### Results for point defects in crystals that contain silver: maximum gap near the Fermi level, defect formation energy and maximum shift of a host atom

Listed below are 17 point defects in crystals that contain silver together with their maximum gap near the Fermi level, defect formation energy and maximum shift of a host atom. Each value is the result of an r2SCAN calculation performed in the unnamed plane-wave code.

```json
[
  {"crystal": "BaTiAg2S4", "crystal structure": "I222", "defect": "Ba vacancy, cell of 31 atoms", "max. gap near the Fermi level (eV)": 0.7, "defect formation energy (eV)": 6.5, "max. shift of a host atom (Å)": 0.278},
  {"crystal": "ScV2AgO7", "crystal structure": "C2", "defect": "O vacancy (site 3 of 4), cell of 32 atoms", "max. gap near the Fermi level (eV)": 1.4, "defect formation energy (eV)": 4.4, "max. shift of a host atom (Å)": 0.980},
  {"crystal": "AlGaAg2Se4", "crystal structure": "I-4", "defect": "Se vacancy, cell of 39 atoms", "max. gap near the Fermi level (eV)": 1.6, "defect formation energy (eV)": 3.0, "max. shift of a host atom (Å)": 0.782},
  {"crystal": "Ga2Ag2Te3S", "crystal structure": "C2", "defect": "Ga vacancy, cell of 31 atoms", "max. gap near the Fermi level (eV)": 0.9, "defect formation energy (eV)": 3.0, "max. shift of a host atom (Å)": 0.300},
  {"crystal": "NaLiAg2Cl4", "crystal structure": "Pmm2", "defect": "Ag-on-Li antisite, cell of 32 atoms", "max. gap near the Fermi level (eV)": 2.2, "defect formation energy (eV)": 2.7, "max. shift of a host atom (Å)": 0.113},
  {"crystal": "BaLiAgGeSe4", "crystal structure": "I-4", "defect": "Se-on-Ge antisite, cell of 32 atoms", "max. gap near the Fermi level (eV)": 1.2, "defect formation energy (eV)": 2.7, "max. shift of a host atom (Å)": 0.176},
  {"crystal": "TaCr3Ag2S8", "crystal structure": "R-3m", "defect": "S vacancy (next to 1 Ag and 3 Cr), cell of 27 atoms", "max. gap near the Fermi level (eV)": 0.6, "defect formation energy (eV)": 2.6, "max. shift of a host atom (Å)": 1.705},
  {"crystal": "InAgSe2", "crystal structure": "I-42d", "defect": "Ag-on-In antisite, cell of 32 atoms", "max. gap near the Fermi level (eV)": 0.4, "defect formation energy (eV)": 2.5, "max. shift of a host atom (Å)": 0.115},
  {"crystal": "AgInTe2", "crystal structure": "I-42d", "defect": "Te vacancy, cell of 31 atoms", "max. gap near the Fermi level (eV)": 0.7, "defect formation energy (eV)": 2.0, "max. shift of a host atom (Å)": 0.778},
  {"crystal": "AgBiAsI", "crystal structure": "R3m", "defect": "Bi-on-I antisite, cell of 28 atoms", "max. gap near the Fermi level (eV)": 0.5, "defect formation energy (eV)": 1.9, "max. shift of a host atom (Å)": 0.277},
  {"crystal": "Ag4Br3Cl", "crystal structure": "Pm-3m", "defect": "H interstitial, cell of 33 atoms", "max. gap near the Fermi level (eV)": 1.4, "defect formation energy (eV)": 1.7, "max. shift of a host atom (Å)": 0.898},
  {"crystal": "ZrAg3Bi3S8", "crystal structure": "R-3m", "defect": "Ag-on-Bi antisite, cell of 30 atoms", "max. gap near the Fermi level (eV)": 1.0, "defect formation energy (eV)": 1.5, "max. shift of a host atom (Å)": 0.590},
  {"crystal": "AgHgAsS3", "crystal structure": "Cc", "defect": "Ag vacancy, cell of 35 atoms", "max. gap near the Fermi level (eV)": 1.2, "defect formation energy (eV)": 1.1, "max. shift of a host atom (Å)": 0.577},
  {"crystal": "ZnGaAgSe3", "crystal structure": "Cm", "defect": "Ga-on-Ag antisite, cell of 36 atoms", "max. gap near the Fermi level (eV)": 0.9, "defect formation energy (eV)": 0.9, "max. shift of a host atom (Å)": 0.333},
  {"crystal": "In5AgSe4S4", "crystal structure": "P-42m", "defect": "Cu interstitial, cell of 29 atoms", "max. gap near the Fermi level (eV)": 0.3, "defect formation energy (eV)": 0.6, "max. shift of a host atom (Å)": 3.919},
  {"crystal": "Ag10SbPS8", "crystal structure": "Cm", "defect": "Ag vacancy (site 3 of 6), cell of 39 atoms", "max. gap near the Fermi level (eV)": 1.3, "defect formation energy (eV)": 0.5, "max. shift of a host atom (Å)": 1.046},
  {"crystal": "AgAuO", "crystal structure": "Cmme", "defect": "Au-on-Ag antisite, cell of 24 atoms", "max. gap near the Fermi level (eV)": 0.8, "defect formation energy (eV)": 0.4, "max. shift of a host atom (Å)": 0.141}
]
```

The defect formation energy and the maximum gap near the Fermi level do not appear to be related in any systematic way here. Of the crystals in the table, the Ag-on-Li antisite in NaLiAg2Cl4 has the largest maximum gap near the Fermi level at 2.2 eV, and the Cu interstitial in In5AgSe4S4 the smallest at 0.3 eV.

All defects are treated as neutral, and their energies refer to atoms exchanged with the pure elements.